Point defects in crystals that contain magnesium: maximum atomic spin moment, distance to the site's neighbours and change in volume per atom

We calculated the maximum atomic spin moment, distance to the site's neighbours and change in volume per atom of 9 point defects in crystals that contain magnesium. The method was PBEsol, and the program was VASP.

| crystal | crystal structure | defect | max. spin moment of an atom (μB) | mean distance to neighbours (Å) | change in volume (%) |
|---|---|---|---|---|---|
| MgCuSi | P-62m | 16.7% Mn | 2.343 | 2.8680 | -3.8 |
| MgO | rock salt | Sb-doped, cell of 32 atoms | 0.191 | 2.3150 | 6.7 |
| MgZnO2 | Pmmm | Au-doped, cell of 48 atoms | 0.451 | 2.2818 | 2.2 |
| Mg5ZnO6 | Cmmm | Cu-doped, cell of 48 atoms | 0.592 | 2.1303 | 0.1 |
| Mg2SiSnO6 | R3 | Cu-doped, cell of 40 atoms | 0.617 | 2.1216 | 0.0 |
| Mg2SiO4 | Imma | Cu-doped, cell of 28 atoms | 0.603 | 2.0944 | 0.4 |
| MgCr2O4 | spinel | 25% Mn | 3.683 | 2.0209 | 0.8 |
| MgCdSn2O6 | R3 | 25% Al | 0.109 | 1.9566 | -4.2 |
| CaMgC2O6 | R-3 | Al-doped, cell of 40 atoms | 0.236 | 1.7366 | 1.9 |

No clear trend links the distance to the site's neighbours to the maximum atomic spin moment here. Averaged over the 3 crystals that contain silicon, the distance to the site's neighbours is 2.3613 Å. Averaged over the rest, it is 2.0735 Å. The distance to the site's neighbours of MgCuSi with 16.7% Mn is the largest in this set, at 2.8680 Å. At the other end, Al-doped CaMgC2O6 has a distance to the site's neighbours of 1.7366 Å.